# Table of mean nearest-neighbour distance and surface energy for films with (010) faces

Each row gives the mean nearest-neighbour distance and surface energy of one of 11 films with (010) faces, as calculated with MACE-MPA-0 in MACE.

```
crystal,crystal structure,film,mean nearest-neighbour distance (Å),surface energy (J/m²)
PtIr(010),Pmmn,9.6 Å,2.675,2.408
Al3CoRhRu(010),Amm2,4.1 Å,2.526,2.176
Ge2SiN4(010),P2_1/m,7.6 Å,1.745,2.007
Si2N2O(010),Cmc2_1,8.3 Å,1.653,1.960
Fe3CoNiPd(010),Amm2,3.7 Å,2.436,1.820
Al3InN4(010),Cm,8.0 Å,1.890,1.673
ScInN2(010),Cm,7.1 Å,2.068,1.344
Pt2SiGe(010),P2_1/m,3.7 Å,2.427,0.878
TiSnO4(010),Cmmm,13.3 Å,1.985,0.719
MgSnO2(010),P2_1/m,3.6 Å,2.024,0.659
AlGa(010),Cm,5.9 Å,2.755,0.643
```

Here mean nearest-neighbour distance and surface energy vary without a clear connection. Compare Fe3CoNiPd(010) and Pt2SiGe(010): mean nearest-neighbour distance 2.436 Å and 2.427 Å, surface energy 1.820 J/m² and 0.878 J/m². Similar in one, clearly apart in the other.